Listed below are 11 nitrogen-doped crystals together with their density of states near the Fermi level, substitution energy and distance to the site's neighbours. These values were obtained from calculations with HSE06 performed in the unnamed code.

```
crystal    crystal structure                     defect  DOS within 0.4 eV of the Fermi level (states/eV per atom)  substitution energy (eV)  mean distance to neighbours (Å)
YC2                   I4/mmm  N-doped, cell of 24 atoms                                                       0.20                      -0.9                             1.31
Sr2RuO4               I4/mmm  N-doped, cell of 35 atoms                                                       0.15                       3.4                             1.66
In2Ni3Se2               R-3m  N-doped, cell of 28 atoms                                                       0.29                       1.9                             1.84
Cu2GeS3                 Imm2  N-doped, cell of 30 atoms                                                       0.10                       2.6                             1.89
MgCu2O3                 Pmmn  N-doped, cell of 48 atoms                                                       0.19                       3.7                             1.98
TaNb2SiC4               P3m1  N-doped, cell of 32 atoms                                                       0.32                      -1.8                             2.01
Ti2GaC              P6_3/mmc  N-doped, cell of 32 atoms                                                       0.26                      -1.9                             2.08
Nb4O5               P4_2/nmc  N-doped, cell of 36 atoms                                                       0.20                       3.0                             2.12
Sc2C               CdI2 type  N-doped, cell of 27 atoms                                                       0.58                      -2.3                             2.26
La2BiO2               I4/mmm  N-doped, cell of 25 atoms                                                       0.15                       4.3                             2.31
Nb3S4                 P6_3/m  N-doped, cell of 28 atoms                                                       0.32                       1.8                             2.37
```

The density of states near the Fermi level ranged from 0.10 states/eV per atom for N-doped Cu2GeS3 to 0.58 states/eV per atom for N-doped Sc2C. The substitution energy and the density of states near the Fermi level tended to move in opposite directions: where the substitution energy was higher, the density of states near the Fermi level was usually lower.

A comparison of N-doped MgCu2O3 and N-doped Cu2GeS3 gave a contrary result: N-doped MgCu2O3 had a higher substitution energy (3.7 eV, against 2.6 eV for N-doped Cu2GeS3), but its density of states near the Fermi level was higher (0.19 states/eV per atom, against 0.10 states/eV per atom). A further exception was N-doped Nb3S4, which had a higher substitution energy than N-doped Ti2GaC (1.8 eV against -1.9 eV), yet its density of states near the Fermi level of 0.32 states/eV per atom was higher than that of N-doped Ti2GaC, at 0.26 states/eV per atom. Separating the 4 crystals that contain carbon from the others gave a mean density of states near the Fermi level of 0.34 states/eV per atom for the former and 0.20 states/eV per atom for the latter.

Only neutral defects were considered, and the pure elements served as the reservoir for exchanged atoms.